### Band gaps across crystals that contain oxygen

For this table we took 21 crystals that contain oxygen and ran revTPSS calculations in VASP 6.6.1 to get their band gaps. All the crystal structures had been relaxed beforehand with PBE, and those were the structures the calculations used. Unlike the other columns, the mean atomic mass needed no calculation, since the formula fixed it. These calculations could not show whether every one of these crystals can actually be made. Some exist only on paper.

```
crystal     structure  band gap (eV)  mean atomic mass (u)
TiO2         P4_2/mnm            1.9                 26.62
TiVO4          P2_1/c            0.0                 27.13
SiGeO4         C222_1            4.3                 27.45
Si2GeSnO8        Cmm2            2.3                 31.29
SrLi2Nb2O7     I4/mmm            1.6                 33.28
Ca2TiSnO6        Pmm2            2.8                 34.27
ZnCuO2          P-4m2            0.0                 40.23
ZrHgB2O6          R-3            2.4                 40.94
ZrO2           Pca2_1            3.9                 41.07
MgZn4CdO6        P3m1            0.3                 41.19
V6Cu2CO        P4/mmm            0.0                 46.08
Lu2Si2O7         C2/m            4.9                 47.10
Ca9GeSn2O3      P-3m1            0.0                 47.92
Sr2ZrSnO6        Pmna            2.7                 48.12
HfTi2TaO8        Pmmm            0.0                 48.60
MgCdW2O8           P2            3.2                 52.70
LiBiO3           R-3c            0.6                 52.78
ZrHf3O8         I-42m            4.5                 62.89
NbAlPb2O6      P4/mmm            0.9                 63.03
LaClO          P4/nmm            4.2                 63.45
TaO2           rutile            0.0                 70.98
```

We grouped together the 3 crystals that contain silicon. Their band gap averaged 3.8 eV, while the other crystals averaged 1.6 eV. The band gaps and mean atomic masses in the table did not line up in any clear way.